The table below lists the shear modulus, minimum optical phonon frequency and bulk modulus of 14 crystals that contain gallium, all calculated with PBE in VASP.

<table>
<tr><th>crystal</th><th>shear modulus (GPa)</th><th>min. optical phonon at Γ (cm⁻¹)</th><th>bulk modulus (GPa)</th></tr>
<tr><td>GaInSb2 (Cm)</td><td>19.4</td><td>39.01</td><td>45.38</td></tr>
<tr><td>AlGaAu (half-Heusler)</td><td>25.1</td><td>148.11</td><td>84.51</td></tr>
<tr><td>Al2GaInSb4 (P-4m2)</td><td>26.1</td><td>41.28</td><td>45.05</td></tr>
<tr><td>Al4GaSb2As3 (R3m)</td><td>34.6</td><td>37.38</td><td>57.67</td></tr>
<tr><td>AlGa4SbAs4 (Imm2)</td><td>37.3</td><td>47.96</td><td>58.03</td></tr>
<tr><td>Sc4GaIn (P-6m2)</td><td>38.4</td><td>78.88</td><td>69.32</td></tr>
<tr><td>Ga3AlAs4 (P3m1)</td><td>39.6</td><td>49.46</td><td>62.36</td></tr>
<tr><td>GaAlAs2 (R3m)</td><td>40.1</td><td>66.63</td><td>64.11</td></tr>
<tr><td>Ga3B2SbAs4 (R3m)</td><td>45.9</td><td>37.77</td><td>70.43</td></tr>
<tr><td>AlGa2P3 (I-4m2)</td><td>49.7</td><td>96.42</td><td>78.48</td></tr>
<tr><td>AlGa4P5 (I-4)</td><td>50.4</td><td>111.99</td><td>77.78</td></tr>
<tr><td>Al2GaAsN2 (P2_1)</td><td>72.9</td><td>114.65</td><td>129.17</td></tr>
<tr><td>YGaN2 (P4/mmm)</td><td>98.6</td><td>−256.94</td><td>152.77</td></tr>
<tr><td>ScAlGaN3 (P3m1)</td><td>128.9</td><td>125.27</td><td>214.76</td></tr>
</table>

The bulk moduli and shear moduli broadly follow each other: where the bulk modulus is higher, the shear modulus is mostly higher too. The trend does not hold for AlGaAu and Ga3AlAs4. Although the bulk modulus of AlGaAu is higher (84.51 GPa compared with 62.36 GPa), its shear modulus of 25.1 GPa is lower than the 39.6 GPa of Ga3AlAs4. Any negative frequency listed in the table above represents an imaginary mode. Its presence means that the structure, as given, is not stable.